This table holds calculated mean nearest-neighbour distance, maximum atomic spin moment and density for 8 crystals that contain oxygen. The method was PBEsol+U, and the program was SIESTA.

| crystal | structure | mean nearest-neighbour distance (Å) | max. spin moment of an atom (μB) | density (g/cm³) |
|---|---|---|---|---|
| Ba2NiWO6 | Fm-3m | 2.1298 | 1.77 | 7.8 |
| NiO | rock salt | 2.0924 | 1.74 | 6.8 |
| Sr2YFeO6 | Fm-3m | 2.0778 | 2.69 | 5.4 |
| Sr2NiMoO6 | I4/m | 2.0642 | 1.74 | 5.8 |
| TiMnO3 | R3c | 1.9440 | 4.67 | 4.6 |
| V2PbP4O14 | P-1 | 1.6298 | 1.85 | 4.2 |
| V2CdP4O14 | P-1 | 1.6148 | 1.87 | 3.8 |
| V2ZnP4O14 | P-1 | 1.6013 | 1.89 | 3.6 |

At the ends of the mean nearest-neighbour distance range stand V2ZnP4O14, with 1.6013 Å, and Ba2NiWO6, with 2.1298 Å. As a rule, though not in every case, the crystals with a higher density also have a larger mean nearest-neighbour distance. Sr2NiMoO6 and Sr2YFeO6 go against this tendency. The density of Sr2NiMoO6 is 5.8 g/cm³ and that of Sr2YFeO6 is 5.4 g/cm³, but the mean nearest-neighbour distance of Sr2NiMoO6, 2.0642 Å, is smaller than that of Sr2YFeO6, 2.0778 Å.